# Crystals of the CsCl type: elastic constant C12, lattice parameter a and formation energy

For 7 crystals of the CsCl type, r2SCAN calculations in VASP yield the elastic constant C12, lattice parameter a and formation energy shown in the table.

```
crystal  C12 (GPa)   a (Å)  formation energy (eV/atom)
CuPd           161  2.9837                       −0.13
NbW            175  3.2298                       −0.04
MnCo           145  2.8426                       −0.15
ZrRu           107  3.2606                       −0.74
YHg             59  3.7056                       −0.61
CsBr             8  4.3253                       −2.12
HfRu           110  3.2263                       −0.90
```

The formation energy ranges from −2.12 eV/atom for CsBr up to −0.04 eV/atom for NbW. Crystals with a higher formation energy mostly have a higher elastic constant C12 as well. Compare YHg and HfRu. The formation energy of YHg is higher, −0.61 eV/atom against −0.90 eV/atom, yet its elastic constant C12 of 59 GPa is lower than the 110 GPa of HfRu.